## Maximum atomic spin moments across crystals that contain tin

Below are 6 crystals that contain tin. The maximum atomic spin moments in the table come from LDA calculations run in PySCF 2.15.1. These runs start from structures that had already been relaxed with PBEsol. The mean atomic mass is not a calculated result. It follows directly from the chemical formula.

| crystal | structure | mean atomic mass (u) | max. spin moment of an atom (μB) |
|---|---|---|---|
| TiSiSnC | Pmm2 | 51.7 | 0.726 |
| HfMn6Sn6 | P6/mmm | 93.9 | 2.475 |
| ZrMn6Sn6 | P6/mmm | 87.2 | 2.492 |
| TbSnAs | P-6m2 | 117.5 | 6.520 |
| EuSn3 | Cu3Au type | 127.0 | 7.025 |
| GdSn3 | Cu3Au type | 128.3 | 7.183 |

- Of all entries, GdSn3 has the largest maximum atomic spin moment (7.183 μB), while the maximum atomic spin moment of TiSiSnC is smallest (0.726 μB).
- There is a tendency for the maximum atomic spin moment to be larger where the mean atomic mass is higher.
- The trend breaks for HfMn6Sn6 and ZrMn6Sn6. Although HfMn6Sn6 has the higher mean atomic mass of the two (93.9 u and 87.2 u), its maximum atomic spin moment is smaller, at 2.475 μB against 2.492 μB.